For 11 films with (100) faces, the mean nearest-neighbour distance, surface energy and density of states near the Fermi level were calculated with PBEsol in GPAW. The results follow.

```
crystal        crystal structure    film  mean nearest-neighbour distance (Å)  surface energy (J/m²)  DOS within 0.2 eV of the Fermi level (states/eV per atom)
Cr2AlB2(100)                Cmmm   4.4 Å                                1.997                   3.70                                                        0.8
ScVB2(100)                Pmn2_1   9.2 Å                                2.006                   2.74                                                        0.6
Ta2NbC3(100)                C2/m   6.7 Å                                2.144                   1.83                                                        0.3
Hf4TiC5(100)                C2/m  18.6 Å                                2.198                   4.29                                                        0.3
NiCu5(100)                  C2/m   8.2 Å                                2.478                   1.71                                                        0.5
WAs2(100)                   C2/m   4.0 Å                                2.530                   1.41                                                        0.6
VAl3(100)                 I4/mmm   7.5 Å                                2.643                   2.08                                                        0.7
NbReGe4(100)                C2/m  16.5 Å                                2.645                   1.50                                                        0.6
SrAg2As2(100)             P4/nmm   6.6 Å                                2.743                   0.78                                                        0.5
ScAu2(100)                I4/mmm   5.3 Å                                2.792                   1.82                                                        0.8
LaSbTe(100)               P4/nmm  10.9 Å                                3.103                   0.92                                                        0.4
```

Where the mean nearest-neighbour distance is larger, the surface energy is mostly lower. An exception is ScAu2(100). With a larger mean nearest-neighbour distance than WAs2(100) (2.792 Å and 2.530 Å), it has the higher surface energy (1.82 J/m² and 1.41 J/m²).